### Crystals that contain hydrogen: calculated volume per atom, Fermi velocity and degree of spin polarisation near the Fermi level

What follows is a table of 9 crystals that contain hydrogen with their volume per atom, Fermi velocity and degree of spin polarisation near the Fermi level, each value calculated with PBEsol in VASP.

| crystal | volume per atom (Å³) | mean Fermi velocity (×10⁵ m/s) | degree of spin polarisation (%) |
|---|---|---|---|
| SmH2 (fluorite) | 13.432 | 0.439 | 96 |
| TbH2 (fluorite) | 11.584 | 0.595 | 93 |
| CoH3 (ReO3 type) | 7.429 | 1.868 | 79 |
| KPrH2 (P-3m1) | 17.455 | 0.991 | 74 |
| CoH (rock salt) | 6.069 | 3.547 | 56 |
| TaMnH (Amm2) | 10.203 | 4.846 | 17 |
| ScCrH2 (Pmmm) | 10.017 | 3.242 | 13 |
| TiHClO (Pmm2) | 12.024 | 2.231 | 4 |
| ScCoH2 (Pmmm) | 9.002 | 2.962 | 0 |

- The degree of spin polarisation near the Fermi level ranges from 0 % for ScCoH2 up to 96 % for SmH2.
- The Fermi velocity tends to move opposite to the degree of spin polarisation near the Fermi level, in the sense that crystals whose degree of spin polarisation near the Fermi level is higher mostly have a lower Fermi velocity.
- CoH and TiHClO go against the trend. With a degree of spin polarisation near the Fermi level of 56 %, CoH lies above TiHClO at 4 %, while its Fermi velocity is higher, at 3.547 ×10⁵ m/s against 2.231 ×10⁵ m/s.
- I also found TaMnH and ScCoH2 running the other way. The degree of spin polarisation near the Fermi level of TaMnH is higher than that of ScCoH2, 17 % versus 0 %, and yet the Fermi velocity of TaMnH is higher, at 4.846 ×10⁵ m/s versus 2.962 ×10⁵ m/s.